### Elastic constant C33 and transverse speed of sound of crystals of space group R-3 that contain sulfur

This table lists the elastic constant C33 and transverse speed of sound of 10 crystals of space group R-3 that contain sulfur. We calculate all values with MACE-MPA-0 in MACE.

| crystal | C33 (GPa) | transverse speed of sound (km/s) |
|---|---|---|
| FeNi3S8 | 200.82 | 3.728 |
| Cr3FeS8 | 183.41 | 4.066 |
| MgNi4S6 | 152.95 | 2.464 |
| AlGaS3 | 150.67 | 2.544 |
| LaCu3S3 | 130.14 | 2.446 |
| GaInS3 | 124.75 | 2.180 |
| Mg3FeS8 | 121.45 | 3.716 |
| MgGeS3 | 105.22 | 2.697 |
| CdSnS3 | 88.60 | 1.766 |
| InCu3S3 | 87.01 | 2.125 |

Cr3FeS8 has the highest transverse speed of sound in the table, at 4.066 km/s, and CdSnS3 has the lowest, at 1.766 km/s. The elastic constant C33 and the transverse speed of sound tend to rise together: a higher elastic constant C33 usually comes with a higher transverse speed of sound. Compare MgNi4S6 with Mg3FeS8: MgNi4S6 has a higher elastic constant C33 (152.95 GPa against 121.45 GPa), and still its transverse speed of sound is lower (2.464 km/s against 3.716 km/s).